# Point defects in crystals that contain ruthenium: maximum shift of a host atom and defect formation energy

The table holds 8 point defects in crystals that contain ruthenium with their maximum shift of a host atom and defect formation energy, all calculated with SevenNet-l3i5 using SevenNet.

| crystal | crystal structure | defect | max. shift of a host atom (Å) | defect formation energy (eV) |
|---|---|---|---|---|
| LaRu2Si2 | I4/mmm | La vacancy, cell of 24 atoms | 0.0 | 4.1 |
| Ir6Ru | C2/m | Ir vacancy (next to 10 Ir and 2 Ru), cell of 27 atoms | 0.1 | 1.3 |
| Ru | hcp | H interstitial, cell of 37 atoms | 0.1 | 1.1 |
| IrRu | WC type | Ir vacancy, cell of 35 atoms | 0.1 | 1.7 |
| Al6CuRu5 | Cmmm | Al vacancy (next to 6 Al and 8 Ru), cell of 23 atoms | 0.1 | 4.3 |
| Al5NiPt2Ru2 | P4mm | Pt vacancy (next to 8 Al, 5 Pt and 1 Ru), cell of 39 atoms | 0.1 | 1.4 |
| IrRuO4 | Cmmm | Ir vacancy, −1.5% biaxial strain in the (100) plane, cell of 23 atoms | 0.2 | 2.4 |
| BaSrRu2O6 | Imm2 | O vacancy (site 1 of 3), cell of 29 atoms | 0.4 | 3.0 |

The defect formation energy runs from 1.1 eV for the H interstitial in Ru up to 4.3 eV for the Al vacancy in Al6CuRu5. Sorting by the maximum shift of a host atom does not bring the defect formation energy into any recognisable order.